## Table of minimum direct gaps for crystals of three elements

Here are the minimum direct gaps of 7 crystals of three elements, as obtained from revPBE calculations with GPAW. Before these calculations, the structures had been relaxed with PBEsol. The calculations do not produce the mean atomic mass. It is taken from the formula.

```
crystal,structure,minimum direct gap (eV),mean atomic mass (u)
YNbO4,P2/c,3.75,40.97
ScInN2,P4/mmm,0.91,46.95
Ga2InN3,P-3m1,1.44,49.38
SnSO,P2_13,0.44,55.59
Ga3As2P,P6_3mc,0.91,65.00
CsCdBr3,P6_3/mmc,3.10,97.01
HgPbS2,R-3m,0.95,117.98
```

YNbO4 has the largest minimum direct gap in the table at 3.75 eV, and SnSO the smallest minimum direct gap at 0.44 eV. For this set, knowing the mean atomic mass tells you little about the minimum direct gap.